Table of density of states near the Fermi level and maximum atomic spin moment for point defects in crystals that contain cobalt

Calculated with r2SCAN+rVV10 in the unnamed code: density of states near the Fermi level and maximum atomic spin moment for 16 point defects in crystals that contain cobalt.

| crystal | crystal structure | defect | DOS within 0.4 eV of the Fermi level (states/eV per atom) | max. spin moment of an atom (μB) |
|---|---|---|---|---|
| Co3W | P6_3/mmc | Ti-doped, cell of 24 atoms | 0.6 | 0.691 |
| CoPtO2 | R-3m | Au-doped, cell of 28 atoms | 0.2 | 0.790 |
| CoPdO2 | R-3m | Cu-doped, cell of 28 atoms | 0.2 | 0.882 |
| Co3Mo | P6_3/mmc | Ru-doped, cell of 24 atoms | 0.7 | 1.000 |
| NbAlCo2 | Heusler | Ga-doped, cell of 32 atoms | 0.2 | 1.185 |
| BaCo2Ge2 | I4/mmm | 25% Zn | 0.6 | 1.317 |
| Co3Si | P6_3/mmc | Al-doped, cell of 24 atoms | 0.9 | 1.429 |
| Co2B | I4/mcm | Al-doped, cell of 24 atoms | 0.7 | 1.508 |
| TaCo2 | cubic Laves | Pd-doped, cell of 24 atoms | 1.1 | 1.571 |
| Co3CuN | Pm-3m | C-doped, cell of 40 atoms | 0.5 | 1.646 |
| Co | fcc | 6.25% Hf | 0.7 | 2.024 |
| AlFeCo2 | Heusler | Zn-doped, cell of 32 atoms | 0.5 | 2.933 |
| Fe4Co3Ni | Im-3m | Mn-doped, cell of 32 atoms | 0.6 | 3.077 |
| FeCo2Ge | Heusler | Ga-doped, cell of 32 atoms | 0.2 | 3.115 |
| MnCo2Si | Heusler | Ga-doped, cell of 32 atoms | 0.3 | 3.134 |
| FeCo2Si | Heusler | Zn-doped, cell of 32 atoms | 0.4 | 3.146 |

Between density of states near the Fermi level and maximum atomic spin moment the table shows no evident link. Maximum atomic spin moment spans from 0.691 μB for Ti-doped Co3W to 3.146 μB for Zn-doped FeCo2Si.